The table below gives the density, volume per atom and density of states near the Fermi level of 8 crystals that contain germanium, which I calculated with LAK in VASP.

| crystal | structure | density (g/cm³) | volume per atom (Å³) | DOS within 0.2 eV of the Fermi level (states/eV per atom) |
|---|---|---|---|---|
| V6SiGe | Pm-3 | 6.23 | 13.529 | 1.3 |
| Si3Ge3PbC | Pmm2 | 5.23 | 20.688 | 0.2 |
| CoPd3Si3Ge | Pm | 7.53 | 14.758 | 0.3 |
| TaV2MoGe2 | P4mm | 9.43 | 15.385 | 0.7 |
| NbWSi2Ge2 | Cmmm | 8.77 | 15.088 | 0.2 |
| SiGe2C | P-4m2 | 4.55 | 16.907 | 0.0 |
| Si3Ge3SnC | Pmm2 | 4.43 | 20.283 | 0.1 |
| SiGe2Pb | P-4m2 | 5.78 | 27.347 | 0.1 |

The volume per atom is largest for SiGe2Pb and smallest for V6SiGe. Where the volume per atom is larger, the density of states near the Fermi level tends to be lower. Si3Ge3PbC and SiGe2C go against this: Si3Ge3PbC has the larger volume per atom of the two (20.688 Å³ against 16.907 Å³), yet its density of states near the Fermi level is higher (0.2 states/eV per atom against 0.0 states/eV per atom).

Whether all of these crystals can be made is not something these calculations show. Some of them exist only on paper.